For 10 crystals of space group Pmma, the degree of spin polarisation near the Fermi level and net spin moment per atom given below were calculated with PBEsol using GPAW.

```
crystal  degree of spin polarisation (%)  net moment per atom (μB)
CoPd                                75.2                      1.13
CoPt                                59.8                      1.16
FeNi2Pt                             55.7                      1.18
FeNi                                52.7                      1.58
FeCoNi2                             50.7                      1.35
Fe2CoNi                             21.5                      1.74
Fe3Co                               13.8                      2.27
MnCrTe2                              9.1                      1.81
TiCu                                 2.2                      0.07
MnCoTe2                              1.9                      0.59
```

Of all entries, CoPd has the highest degree of spin polarisation near the Fermi level (75.2 %) and MnCoTe2 has the lowest (1.9 %). The degree of spin polarisation near the Fermi level does not follow the net spin moment per atom in any clear way here.